Computed maximum shift of a host atom and defect formation energy, point defects in crystals that contain tellurium

Included here are 9 point defects in crystals that contain tellurium, each with its maximum shift of a host atom and defect formation energy. The calculations were carried out in UPET 0.3.1 at the PET-OMat-S+D3(BJ) level.

```
crystal       crystal structure                                                defect  max. shift of a host atom (Å)  defect formation energy (eV)
Bi3SbTe6                    R3m            Te vacancy (site 2 of 6), cell of 29 atoms                           0.10                         1.956
Bi3TeSe2                   P3m1     Se-on-Bi antisite (site 6 of 6), cell of 36 atoms                           0.12                         1.615
WTeSe                     P-6m2     Se-on-W antisite (next to 6 Se), cell of 24 atoms                           0.17                         3.571
Mg2Cd3Te3Se2                 Cm                     Li interstitial, cell of 31 atoms                           0.24                        -0.470
MgHgTe2                     R3m                     Hg interstitial, cell of 29 atoms                           0.29                         1.047
Te                       P3_121                      H interstitial, cell of 28 atoms                           0.46                         0.876
Sr3Te2Se                  P-6m2  Sr vacancy (next to 3 Se and 3 Te), cell of 23 atoms                           0.50                         5.715
Sb2Te2Se                    R3m                     Te interstitial, cell of 36 atoms                           1.69                         1.941
Hf4TeSe6S                    Pm                     Te interstitial, cell of 25 atoms                           1.93                         2.656
```

There is no discernible trend connecting defect formation energy with maximum shift of a host atom in this set. The Sr vacancy in Sr3Te2Se has the highest defect formation energy of all entries, at 5.715 eV. At the other end is the Li interstitial in Mg2Cd3Te3Se2, with -0.470 eV.